Volume per atom and band gap of crystals that contain barium from calculation

This table holds calculated values, not measured ones: the volume per atom and band gap of 9 crystals that contain barium, obtained with PBEsol in VASP.

| crystal | volume per atom (Å³) | band gap (eV) |
|---|---|---|
| BaFe2BiP (I4mm) | 20.694 | 0.0 |
| BaZrAl8 (C2/m) | 20.400 | 0.0 |
| BaAg2Pb (R-3m) | 28.788 | 0.0 |
| BaZn3O4 (Cmmm) | 15.346 | 0.3 |
| Ba3SrTaNbS9 (P3m1) | 26.596 | 0.4 |
| Ba2PdH6 (Cmce) | 13.825 | 1.3 |
| Ba3ZrTi2O9 (Amm2) | 13.494 | 2.6 |
| BaSc2Si2O8 (P-3) | 16.543 | 4.5 |
| Ba3Si6N2O12 (P-3) | 13.663 | 4.6 |

A larger band gap usually goes with a smaller volume per atom here. Ba3SrTaNbS9 and BaZrAl8 go against this: with 0.4 eV against 0.0 eV, Ba3SrTaNbS9 has the larger band gap, while its volume per atom (26.596 Å³) is larger than that of BaZrAl8 (20.400 Å³). Of the crystals in the table, 4 contain oxygen. Their mean volume per atom is 14.761 Å³, while the others average 22.061 Å³.

Band gaps calculated with PBEsol are usually smaller than measured ones.